This table contains gap between filled and empty levels and maximum atomic spin moment of 9 point defects in crystals that contain zirconium. The values come from r2SCAN calculations run in the unnamed code. Prior to these calculations, all structures had been relaxed with PBEsol.

\begin{tabular}{lrrrr}
\hline
crystal & crystal structure & defect & gap between filled and empty levels (eV) & max. spin moment of an atom (μB) \\
\hline
K2ZrSb2S6 & P-3 & S-on-Sb antisite, cell of 33 atoms & 0.63 & 0.183 \\
Zr2HfGeO8 & Pm & Nb-doped, cell of 24 atoms & 0.45 & 0.359 \\
ZrHf3O8 & P-4m2 & Ta-doped, cell of 48 atoms & 0.33 & 0.376 \\
ZrHfTi2S8 & Pm & Ta-doped, cell of 24 atoms & 0.00 & 0.403 \\
ZrHfTi2O8 & C222 & Ti vacancy, cell of 35 atoms & 1.33 & 0.561 \\
ZrTiPb2O6 & Pmm2 & N-doped, cell of 40 atoms & 0.74 & 0.587 \\
BaZrO3 & P6\_3/mmc & N-doped, cell of 30 atoms & 0.53 & 0.655 \\
ZrTiO4 & Pmc2\_1 & Ti interstitial, cell of 25 atoms & 0.28 & 0.688 \\
ZrHfO4 & P-42\_1m & Hf vacancy, cell of 23 atoms & 0.44 & 0.862 \\
\hline
\end{tabular}

Maximum atomic spin moment and gap between filled and empty levels show no consistent connection in these data. Of all entries, the Ti vacancy in ZrHfTi2O8 shows the largest gap between filled and empty levels (1.33 eV) and Ta-doped ZrHfTi2S8 the smallest (0.00 eV).